### Results for crystals of space group R-3: minimum direct gaps

Using VASP at the LDA level, we calculated the minimum direct gaps of 16 crystals of space group R-3. The results are tabulated below. The geometries used here were obtained from an earlier relaxation with PBEsol. The mean atomic mass is derived from the formula alone and is included for reference.

```
crystal,mean atomic mass (u),minimum direct gap (eV)
LiNbO3,29.57,3.9
HfCu2WO6,58.54,0.6
In6WO12,56.04,2.1
Ba2TaBiO6,76.06,2.5
CaSnF6,34.10,5.5
AlGaO3,28.94,4.2
ZrCu2WO6,49.81,0.5
CsNbF6,42.48,5.6
MgTiF6,23.27,4.6
CdSnF6,43.14,3.8
MgZrF6,28.69,6.9
Al2O3,20.39,5.8
CdSnO3,55.82,1.2
Ba2Hf7Se16,111.51,1.3
BaSnF6,46.25,5.7
MgSnO3,38.20,2.9
```

- Crystals with a larger minimum direct gap generally have a lower mean atomic mass, although the trend is not without exceptions.
- The tendency does not hold for BaSnF6 and LiNbO3. The minimum direct gap is 5.7 eV for BaSnF6 and 3.9 eV for LiNbO3, while the mean atomic mass is 46.25 u and 29.57 u respectively, so the mean atomic mass of BaSnF6 is higher.
- The mean minimum direct gap is 1.1 eV among the 3 crystals that contain tungsten and 4.1 eV among the rest.
- The largest minimum direct gap in the table belongs to MgZrF6, at 6.9 eV, and the smallest to ZrCu2WO6, at 0.5 eV.